The band gaps in this table belong to 10 crystals that contain tin and result from calculations with PBE0@PBE in GPAW 26.7.0. You start from structures that were already relaxed with PBEsol. Unlike the other columns, the mean atomic mass comes from the chemical formula, not from a calculation.

```json
[
  {"crystal": "Ge2SnTe2Se (P3m1)", "mean atomic mass (u)": 100, "band gap (eV)": 1.01},
  {"crystal": "Si3Sn (P-4m2)", "mean atomic mass (u)": 51, "band gap (eV)": 1.26},
  {"crystal": "SnC (zinc blende)", "mean atomic mass (u)": 65, "band gap (eV)": 2.11},
  {"crystal": "GeSn3O8 (P2/m)", "mean atomic mass (u)": 46, "band gap (eV)": 3.41},
  {"crystal": "BaZr2SnO6 (P4/mmm)", "mean atomic mass (u)": 53, "band gap (eV)": 4.57},
  {"crystal": "SnF2 (P4_12_12)", "mean atomic mass (u)": 52, "band gap (eV)": 4.79},
  {"crystal": "ZrHf2SnO8 (Immm)", "mean atomic mass (u)": 58, "band gap (eV)": 5.30},
  {"crystal": "HfSnO4 (Pnc2)", "mean atomic mass (u)": 60, "band gap (eV)": 5.52},
  {"crystal": "Sr2HfSnO6 (P4/m)", "mean atomic mass (u)": 57, "band gap (eV)": 6.10},
  {"crystal": "BaSrHfSnO6 (F-43m)", "mean atomic mass (u)": 62, "band gap (eV)": 6.62}
]
```

The band gap ranges from 1.01 eV for Ge2SnTe2Se up to 6.62 eV for BaSrHfSnO6. This set of crystals shows no clear link between mean atomic mass and band gap.